For 13 crystals of space group P-6m2, the maximum zone-centre phonon frequency without LO shift and formation energy given here were computed at the PET-MAD-S 1.6 level using UPET. Unlike the other columns, the mean atomic mass is obtained from the formula rather than from the calculations.

| crystal | max. phonon at Γ, no LO shift (cm⁻¹) | formation energy (eV/atom) | mean atomic mass (u) |
|---|---|---|---|
| Pt9Mo | 240 | -0.0265 | 185.2 |
| HfNb2WN4 | 667 | -1.1509 | 75.5 |
| Cd3BiAs2P | 250 | 0.0647 | 103.9 |
| MgZr4GeC2 | 561 | -0.7540 | 60.7 |
| Ta2Nb3N5 | 806 | -1.3663 | 71.1 |
| Ag6SeC | 511 | 0.6527 | 92.3 |
| Li2NCl | 1467 | -1.1459 | 15.8 |
| Ga5Hg | 150 | 0.1728 | 91.5 |
| Pt4Si3Sn3 | 258 | -0.4139 | 122.1 |
| TiNbCN | 635 | -1.0854 | 41.7 |
| WMoN2 | 496 | -0.3292 | 77.0 |
| Nb3VC2N2 | 724 | -0.8253 | 47.7 |
| TaNbRuC | 589 | -0.4782 | 96.7 |

Taken as a whole, the entries with a higher formation energy show a lower maximum zone-centre phonon frequency without LO shift in most cases. The trend does not hold for Ag6SeC and Pt9Mo. Although the formation energy of Ag6SeC is higher (0.6527 eV/atom compared with -0.0265 eV/atom), its maximum zone-centre phonon frequency without LO shift of 511 cm⁻¹ is higher than the 240 cm⁻¹ of Pt9Mo.

It should be kept in mind that these calculations do not establish whether each crystal can be made. Some of the crystals exist only on paper.